We calculate the density and lattice parameter a of 14 crystals with the bcc structure with PBEsol+SOC, using VASP 6.6.1, and collect the results in the table below.

| crystal | density (g/cm³) | a (Å) |
|---|---|---|
| Mo | 10.396 | 3.13 |
| W | 19.623 | 3.15 |
| Ti | 4.815 | 3.21 |
| Ag | 10.695 | 3.22 |
| Ta | 17.046 | 3.28 |
| Nb | 8.716 | 3.28 |
| Li | 0.563 | 3.45 |
| Hf | 14.053 | 3.48 |
| Zr | 6.945 | 3.52 |
| Mg | 1.801 | 3.55 |
| Na | 1.053 | 4.17 |
| Ba | 3.933 | 4.88 |
| K | 0.917 | 5.21 |
| Rb | 1.647 | 5.57 |

- As the lattice parameter a rises, the density tends to fall.
- The tendency breaks for Hf and Ti. With 3.48 Å against 3.21 Å, the lattice parameter a of Hf is larger, yet its density (14.053 g/cm³) is higher than that of Ti (4.815 g/cm³).
- You find a further exception in Ba and Li. Although Ba has the larger lattice parameter a, 4.88 Å compared with 3.45 Å for Li, its density of 3.933 g/cm³ is higher than the 0.563 g/cm³ of Li.
- With lattice parameters a of 3.15 Å and 3.21 Å, W and Ti are close in lattice parameter a, yet their densities (19.623 g/cm³ against 4.815 g/cm³) are clearly apart.